Calculated outward shift of the neighbours and maximum shift of a host atom of silicon vacancies

The calculations used PBEsol in GPAW 26.7.0 and cover 12 silicon vacancies. For each, the table gives the outward shift of the neighbours and maximum shift of a host atom.

| crystal | crystal structure | defect | mean outward shift of neighbours (Å) | max. shift of a host atom (Å) |
|---|---|---|---|---|
| MoSiGe | Pnma | Si vacancy, cell of 23 atoms | 0.010 | 0.10 |
| Si2GeC | P6_3mc | Si vacancy (3-fold site), cell of 31 atoms | 0.060 | 1.87 |
| Si | C2/m | Si vacancy (site 1 of 4), cell of 31 atoms | -0.309 | 0.61 |
| Si11Ge | Cm | Si vacancy (site 3 of 11), cell of 35 atoms | -0.240 | 0.30 |
| Mn2MoSi | Heusler | Si vacancy, cell of 31 atoms | -0.028 | 0.03 |
| MoSiC2 | P6_3mc | Si vacancy, cell of 31 atoms | 0.211 | 0.33 |
| Si4GeC | P3m1 | Si vacancy (site 3 of 4), cell of 23 atoms | 0.209 | 0.44 |
| SiGe7 | Amm2 | Si vacancy, cell of 31 atoms | -0.350 | 0.38 |
| Si3Ge3N8 | C2 | Si vacancy (site 1 of 2), cell of 27 atoms | 0.138 | 0.21 |
| Si4Sn | Cm | Si vacancy (site 5 of 8), cell of 29 atoms | -0.326 | 0.73 |
| Si15Ge | Amm2 | Si vacancy (site 3 of 11), cell of 31 atoms | -0.227 | 0.25 |
| SiGe | P-3m1 | Si vacancy (next to 3 Ge and 1 Si), −1.2% biaxial strain in the (0001) plane, cell of 31 atoms | -0.287 | 0.31 |

The Si vacancy in MoSiC2 shows the largest outward shift of the neighbours, 0.211 Å. At the other end, the Si vacancy in SiGe7 has the smallest outward shift of the neighbours, -0.350 Å. The data give no clear sign that the maximum shift of a host atom depends on the outward shift of the neighbours. The 3 crystals that contain carbon have a mean outward shift of the neighbours of 0.160 Å, compared with -0.180 Å for the others.